Calculations with PET-OMat-S, run in UPET, provide the surface energy and mean nearest-neighbour distance of the 8 films that contain lithium in the table below.

| crystal | crystal structure | film | surface energy (J/m²) | mean nearest-neighbour distance (Å) |
|---|---|---|---|---|
| Li2VAlO4(100) | Pmmn | 4.0 Å | 0.54 | 1.880 |
| LiAuO(100) | I4/mmm | 4.6 Å | 1.46 | 1.937 |
| LiNbO2(11-20) | P6_3/mmc | 7.3 Å | 1.96 | 1.997 |
| LiTiS2(10-10) | P-3m1 | 5.9 Å | 0.56 | 2.412 |
| Li2CdSiGe2(11-20) | R3m | 8.7 Å | 0.42 | 2.555 |
| LiIr3(100) | Imm2 | 8.0 Å | 2.47 | 2.567 |
| LiZn(110) | CsCl type | 17.2 Å | 0.58 | 2.685 |
| LiZrTa(10-10) | P6_3/mmc | 16.5 Å | 1.39 | 2.735 |

The mean nearest-neighbour distance does not follow the surface energy in any clear way here. The smallest mean nearest-neighbour distance belongs to Li2VAlO4(100) (1.880 Å), the largest mean nearest-neighbour distance to LiZrTa(10-10) (2.735 Å).